I calculated the band gap, surface energy and work function for 8 films with (100) faces that contain oxygen with LDA, using the unnamed code, and put the results in the table below.

| crystal | crystal structure | film | band gap (eV) | surface energy (J/m²) | work function (eV) |
|---|---|---|---|---|---|
| Co3Pd2PtO6(100) | C2/m | 6.3 Å | 0.0 | 2.498 | 5.7 |
| TiIrO4(100) | Cmmm | 12.7 Å | 0.0 | 1.701 | 6.1 |
| MnO2(100) | Pnma | 9.0 Å | 0.0 | 1.336 | 6.8 |
| SrLaCuO4(100) | I4mm | 9.5 Å | 0.0 | 1.327 | 4.4 |
| Bi2SeO2(100) | I4/mmm | 5.8 Å | 0.0 | 0.990 | 4.4 |
| Li2FeNiO4(100) | I-4m2 | 3.9 Å | 0.0 | 0.859 | 4.8 |
| V2CuO6(100) | P-1 | 10.0 Å | 0.0 | 0.698 | 6.5 |
| TiVO4(100) | Cmmm | 12.8 Å | 0.0 | 0.672 | 5.9 |

Of all the crystals listed, Co3Pd2PtO6(100) has the highest surface energy and TiVO4(100) the lowest surface energy: 2.498 J/m² and 0.672 J/m², respectively. As far as this table goes, the work function doesn't follow the surface energy in any consistent way. A similar surface energy doesn't mean a similar work function here. MnO2(100) and SrLaCuO4(100) have 1.336 J/m² and 1.327 J/m², but 6.8 eV and 4.4 eV.